Table of density of states near the Fermi level, volume per atom, density and Fermi velocity for crystals of two elements

This table collects the density of states near the Fermi level, volume per atom, density and Fermi velocity of 7 crystals of two elements. The values come from r2SCAN calculations carried out in VASP.

\begin{tabular}{lrrrrr}
\hline
crystal & structure & DOS within 0.2 eV of the Fermi level (states/eV per atom) & volume per atom (Å³) & density (g/cm³) & mean Fermi velocity (×10⁵ m/s) \\
\hline
TbSe & rock salt & 4.6 & 23.9 & 8.25 & 0.743 \\
AgRu & R-3m & 1.3 & 15.2 & 11.39 & 3.744 \\
HfW & R-3m & 1.3 & 18.6 & 16.14 & 4.703 \\
LaHg3 & Cu3Au type & 1.0 & 26.8 & 11.47 & 4.253 \\
MoSi2 & fluorite & 0.8 & 16.5 & 5.10 & 4.611 \\
TiP & rock salt & 0.6 & 15.5 & 4.23 & 5.370 \\
CoAg & WC type & 0.5 & 14.4 & 9.63 & 5.844 \\
\hline
\end{tabular}

The Fermi velocity ranges from 0.743 ×10⁵ m/s for TbSe to 5.844 ×10⁵ m/s for CoAg. A higher density of states near the Fermi level generally goes with a lower Fermi velocity. Compare HfW and LaHg3. The density of states near the Fermi level is higher for HfW (1.3 states/eV per atom) than for LaHg3 (1.0 states/eV per atom), while the Fermi velocity is higher for HfW (4.703 ×10⁵ m/s) than for LaHg3 (4.253 ×10⁵ m/s).